For 8 crystals that contain aluminium, this entry gives elastic constant C33, mean nearest-neighbour distance and bulk modulus as obtained from MACE-MPA-0 calculations in MACE.

| crystal | structure | C33 (GPa) | mean nearest-neighbour distance (Å) | bulk modulus (GPa) |
|---|---|---|---|---|
| Ta2Al3Cu | R-3m | 330 | 2.6095 | 179.4 |
| AlNi2AuSb2 | R3m | 141 | 2.5691 | 97.9 |
| Sc2AlCo | P4/mmm | 119 | 2.7704 | 89.3 |
| Al3InSbAs3 | R3m | 113 | 2.5395 | 61.8 |
| AlIn2P3 | I-4m2 | 111 | 2.4928 | 78.8 |
| Al4InSb4As | R3m | 94 | 2.6448 | 50.1 |
| MgAl2Ga | I-4m2 | 87 | 2.9300 | 58.4 |
| AlInBi2 | P-4m2 | 47 | 2.8312 | 34.2 |

Of the crystals listed, Ta2Al3Cu has the highest elastic constant C33, 330 GPa, and AlInBi2 the lowest, 47 GPa. A higher elastic constant C33 goes, on the whole, with a higher bulk modulus. Al3InSbAs3 runs against this tendency: its elastic constant C33 of 113 GPa is higher than that of AlIn2P3 (111 GPa), yet its bulk modulus, 61.8 GPa, is lower than the 78.8 GPa of AlIn2P3. The 4 crystals that contain indium have a mean elastic constant C33 of 91 GPa. The others average 169 GPa.